## Calculated mean nearest-neighbour distance and surface energy of films that contain fluorine

Listed below are 9 films that contain fluorine with their mean nearest-neighbour distance and surface energy, as obtained from PBEsol calculations in Quantum ESPRESSO 7.5.

| crystal | crystal structure | film | mean nearest-neighbour distance (Å) | surface energy (J/m²) |
|---|---|---|---|---|
| Cs4PF(100) | Pmn2_1 | 5.7 Å | 2.8564 | 0.13 |
| BaIF(100) | P4/nmm | 4.6 Å | 2.8443 | 0.24 |
| LaTeF(100) | P4/nmm | 4.3 Å | 2.6969 | 0.44 |
| Cd2HgF6(100) | Immm | 3.8 Å | 2.2564 | 0.44 |
| MnZnCl2F2(100) | Cmmm | 10.2 Å | 2.1385 | 0.23 |
| PdF2(100) | P4_2/mnm | 4.8 Å | 2.1000 | 0.51 |
| InCuF4(100) | C2/m | 13.7 Å | 2.0224 | 0.69 |
| RhF3(11-20) | R-3c | 12.2 Å | 1.9499 | 1.23 |
| Li4NF(001) | I4_1/a | 9.8 Å | 1.8967 | 0.79 |

Of all entries, Cs4PF(100) has the largest mean nearest-neighbour distance, at 2.8564 Å, and Li4NF(001) the smallest, at 1.8967 Å. Crystals with a larger mean nearest-neighbour distance tend to have a lower surface energy. Against this tendency, the surface energy of LaTeF(100) (0.44 J/m²) is higher than that of MnZnCl2F2(100) (0.23 J/m²), even though the mean nearest-neighbour distance of LaTeF(100) (2.6969 Å) is larger than that of MnZnCl2F2(100) (2.1385 Å).